**Crystals that contain iron, calculated mean nearest-neighbour distance, elastic constant C13 and elastic constant C11**

Below are mean nearest-neighbour distance, elastic constant C13 and elastic constant C11 of 9 crystals that contain iron. All values come from MACE-MPA-0 calculations in MACE 0.3.16.

| crystal | structure | mean nearest-neighbour distance (Å) | C13 (GPa) | C11 (GPa) |
|---|---|---|---|---|
| Fe5Ni | P-3m1 | 2.540 | 37.19 | 180 |
| LaFePtGe2 | I-4m2 | 2.635 | 69.43 | 155 |
| FeRuBi2O6 | R3 | 2.112 | 69.61 | 173 |
| Ba2FeSnO6 | P4/mmm | 2.195 | 74.30 | 213 |
| FeNi4Pd | P-3m1 | 2.529 | 114.64 | 317 |
| Ti4FeCuIr2 | R-3m | 2.635 | 119.71 | 262 |
| ZnFeCo2 | P4/mmm | 2.469 | 132.92 | 244 |
| FeNi2Pd | P4/mmm | 2.604 | 149.76 | 254 |
| Fe3Co3Ni4 | P4mm | 2.490 | 152.02 | 329 |

In most cases, the elastic constant C11 increases as the elastic constant C13 does. Against this tendency, ZnFeCo2 has a higher elastic constant C13 than FeNi4Pd (132.92 GPa against 114.64 GPa) and still a lower elastic constant C11 (244 GPa against 317 GPa). The elastic constant C13 of FeNi2Pd (149.76 GPa) is close to that of Fe3Co3Ni4 (152.02 GPa), yet their elastic constant C11 differs clearly, 254 GPa against 329 GPa. The highest elastic constant C13 is found for Fe3Co3Ni4 and the lowest elastic constant C13 for Fe5Ni, at 152.02 GPa and 37.19 GPa.

Not all of these crystals are necessarily possible to make. Calculations like these do not decide this, and some exist only on paper.